## Crystals of space group P4/nmm and their densities of states near the Fermi level

We calculated densities of states near the Fermi level for 17 crystals of space group P4/nmm with LDA, using Quantum ESPRESSO, and put the results in the table below. Before any of this, the crystal structures were relaxed using r2SCAN. Just to be clear, the mean atomic mass comes from the formula, not from the calculations.

```
crystal    DOS within 0.2 eV of the Fermi level (states/eV per atom)  mean atomic mass (u)
TiAl                                                            0.96                 37.42
YCuAs2                                                          0.25                 75.57
SrCu2Sb2                                                        0.31                 91.65
Cd2TeSe                                                         0.40                107.85
TiNbCu                                                          0.91                 68.11
TiCuMo                                                          0.54                 69.12
TaMoN                                                           0.27                 96.97
YIr2Si2                                                         0.51                105.90
TiCuW                                                           0.52                 98.42
NaZnSb                                                          0.13                 70.04
ScHfAl                                                          0.96                 83.48
TiVGe                                                           0.56                 57.15
ScHfSn                                                          0.70                114.05
ScHfSb                                                          0.86                115.07
HfCoNiSi2                                                       0.52                 70.46
TiCu                                                            0.62                 55.71
TiTaCu                                                          0.95                 97.45
```

As far as this table goes, density of states near the Fermi level and mean atomic mass look unrelated. If you split off the 3 crystals that contain scandium, their average density of states near the Fermi level is 0.84 states/eV per atom, compared with 0.53 states/eV per atom for the others.